### Maximum shift of a host atom and outward shift of the neighbours for a set of point defects in crystals that contain aluminium

This section reports maximum shift of a host atom and outward shift of the neighbours of 17 point defects in crystals that contain aluminium, computed with r2SCAN in VASP.

| crystal | crystal structure | defect | max. shift of a host atom (Å) | mean outward shift of neighbours (Å) |
|---|---|---|---|---|
| Mn2AlGaSn2 | P4mm | Sn vacancy (next to 4 Al, 1 Ga and 4 Mn), cell of 23 atoms | 0.1 | -0.04 |
| Al3Ni | Pmmm | Ni-on-Al antisite (next to 10 Al and 2 Ni), cell of 32 atoms | 0.1 | -0.06 |
| Sc4AlN5 | C2/m | N vacancy (next to 2 Al and 4 Sc), cell of 29 atoms | 0.1 | 0.08 |
| AlPt | P2_13 | Al-on-Pt antisite, cell of 32 atoms | 0.1 | 0.12 |
| Al3CoCuIr | P4mm | Cu vacancy, cell of 23 atoms | 0.1 | -0.03 |
| AlGa2Sb3 | Imm2 | Sb vacancy (next to 2 Al and 2 Ga), cell of 29 atoms | 0.7 | -0.35 |
| AlSiP3 | Pnma | Si vacancy, cell of 39 atoms | 0.3 | 0.11 |
| Al3As2P | I-4m2 | Al-on-As antisite, cell of 30 atoms | 0.1 | 0.10 |
| NbAlWC | P6_3mc | Al-on-W antisite, cell of 32 atoms | 0.0 | -0.02 |
| AlAs | wurtzite | As vacancy, cell of 47 atoms | 0.3 | -0.22 |
| AlBN2 | P3m1 | N vacancy (next to 1 B), cell of 35 atoms | 0.2 | 0.16 |
| AlGa2As3 | I-4m2 | Ga vacancy, cell of 29 atoms | 0.1 | -0.10 |
| AlInS3 | P6_3/mmc | In vacancy, cell of 29 atoms | 0.6 | 0.05 |
| Ti3Al8Mo | Amm2 | Ti-on-Al antisite (next to 8 Al, 2 Mo and 2 Ti), cell of 36 atoms | 0.1 | 0.00 |
| Al3InSb2AsP | Pmm2 | In-on-P antisite, cell of 32 atoms | 0.3 | 0.20 |
| Al2Ga4InN7 | R3m | N vacancy (site 3 of 7), cell of 41 atoms | 0.2 | -0.08 |
| Nb3Al | Pm-3n | Nb vacancy, cell of 31 atoms | 0.2 | 0.02 |

The largest outward shift of the neighbours in the table belongs to the In-on-P antisite in Al3InSb2AsP (0.20 Å), the smallest to the Sb vacancy in AlGa2Sb3 (-0.35 Å). The outward shift of the neighbours and the maximum shift of a host atom show no consistent trend with respect to each other here. For the 4 crystals in the table that contain gallium, the outward shift of the neighbours averages -0.14 Å. The remaining crystals average 0.04 Å.